A comparison of maximum atomic spin moments among crystals that contain manganese

The table below lists the maximum atomic spin moments of 9 crystals that contain manganese, calculated with PBEsol in Quantum ESPRESSO. The crystal structures used here had been relaxed beforehand with PBE. Keep in mind that the mean atomic mass is taken from the formula and is not an output of the calculations.

| crystal | mean atomic mass (u) | max. spin moment of an atom (μB) |
|---|---|---|
| MnFeCo6 (P4/mmm) | 58.05 | 2.61 |
| MnCdTe2 (R3m) | 105.64 | 4.32 |
| BaHfMn2O6 (R3) | 52.17 | 3.86 |
| Mn3Zn2Tl (P4/mmm) | 83.33 | 3.49 |
| MnAl2O4 (spinel) | 24.70 | 3.86 |
| Mn2FeSnC (P4/mmm) | 59.29 | 1.28 |
| MnCoSn2O6 (R3) | 44.73 | 3.98 |
| Sr2MnCrO6 (P4/mmm) | 37.82 | 2.55 |
| MnCd2Rh (Heusler) | 95.67 | 3.80 |

At the two ends of the maximum atomic spin moment range stand MnCdTe2, at the top with 4.32 μB, and Mn2FeSnC, at the bottom with 1.28 μB. The mean atomic mass and the maximum atomic spin moment appear to vary independently here.